Formation energy, maximum atomic spin moment and volume per atom of crystals of space group P1 that contain oxygen

For 8 crystals of space group P1 that contain oxygen, the table gives the formation energy, maximum atomic spin moment and volume per atom as calculated with PBE+U in VASP. The mean atomic mass requires no calculation beyond the formula.

```
crystal	formation energy (eV/atom)	mean atomic mass (u)	max. spin moment of an atom (μB)	volume per atom (Å³)
K2V5O10	-2.45	29	1.83	14.79
Cr2Ge4Pb3O14	-1.91	54	2.89	14.42
Li14Fe2O9	-1.97	14	3.63	9.51
SrCr2P2O8	-2.71	29	3.75	13.61
Na8VO6	-1.80	22	0.97	15.05
MgTi2FeO6	-3.06	27	3.73	10.73
La3V2Sb3O14	-2.73	50	2.69	13.73
Zn2CrAs2O9	-1.72	34	2.20	14.73
```

Crystals with a larger volume per atom mostly have a smaller maximum atomic spin moment. Compare SrCr2P2O8 with Li14Fe2O9: the volume per atom is 13.61 Å³ and 9.51 Å³, so SrCr2P2O8 has the larger volume per atom. The maximum atomic spin moment of SrCr2P2O8 (3.75 μB) is nevertheless larger than that of Li14Fe2O9 (3.63 μB). The 3 crystals that contain vanadium have a mean maximum atomic spin moment of 1.83 μB. The others have a mean of 3.24 μB.